**Table of density and volume per atom for crystals of space group P3m1**

This table covers density and volume per atom for 15 crystals of space group P3m1. The numbers come from calculations. They were run in VASP with r2SCAN. The atomic mass column needs no calculation. The formula fixes it.

```
crystal      density (g/cm³)  mean atomic mass (u)  volume per atom (Å³)
GaB2N3                  4.81                  22.2                   7.7
Ti3VAl2C2               4.25                  34.1                  13.3
MoSiC2                  5.32                  37.0                  11.6
SiGe4C3                 4.75                  44.3                  15.5
Ti2AlCu                 5.01                  46.6                  15.4
Ga2AsN                  5.66                  57.1                  16.7
Si5Sn3                  4.07                  62.1                  25.3
ZrHfTiPb3O9             8.72                  72.2                  13.8
Al8Bi3Sb3P2             4.71                  79.4                  28.0
GaInSbN                 6.13                  80.1                  21.7
AgPd2Sn2                9.54                 111.6                  19.4
NiPtRu2                14.12                 114.0                  13.4
InNiAu                 12.17                 123.5                  16.8
CdHg2Te3                6.99                 149.4                  35.5
AgAu3Pd                13.92                 161.0                  19.2
```

There is a trend here. Where the volume per atom is larger, the mean atomic mass is mostly higher as well. Si5Sn3 and NiPtRu2 break this trend. Si5Sn3 has the larger volume per atom of the two, 25.3 Å³ against 13.4 Å³. Yet its mean atomic mass is lower: 62.1 u against 114.0 u. Al8Bi3Sb3P2 and InNiAu break the tendency too. Al8Bi3Sb3P2 has the larger volume per atom, with 28.0 Å³ against 16.8 Å³. Yet its mean atomic mass is lower. It is 79.4 u, against 123.5 u for InNiAu. Compare Ti3VAl2C2 with NiPtRu2. The volume per atom is almost equal, 13.3 Å³ against 13.4 Å³. The mean atomic mass is not: 34.1 u against 114.0 u. The top value of the volume per atom belongs to CdHg2Te3: 35.5 Å³. The bottom value belongs to GaB2N3: 7.7 Å³.